Here we gather the calculated Fermi velocity, elastic constant C11 and elastic constant C44 of 7 crystals that contain molybdenum. Every value was obtained with LDA using SIESTA 5.4.2.

| crystal | structure | mean Fermi velocity (×10⁵ m/s) | C11 (GPa) | C44 (GPa) |
|---|---|---|---|---|
| ZrMoN2 | P-6m2 | 2.7 | 499.36 | 153.86 |
| ZrMoN2 | P-3m1 | 3.7 | 490.03 | 244.87 |
| HfMoN2 | P-3m1 | 4.0 | 524.26 | 260.76 |
| MoSiC2 | P-4m2 | 4.0 | 340.56 | 61.62 |
| ZrMoCN | R3m | 5.1 | 546.59 | 200.81 |
| MoN | WC type | 6.4 | 673.44 | 143.28 |
| AgMo3 | Cu3Au type | 6.4 | 319.91 | 167.74 |

MoN stands out with an elastic constant C11 of 673.44 GPa, the highest in the table, while the elastic constant C11 of AgMo3, at 319.91 GPa, is the lowest. Comparing the elastic constant C11 with the Fermi velocity across the table, we find no consistent pattern connecting them.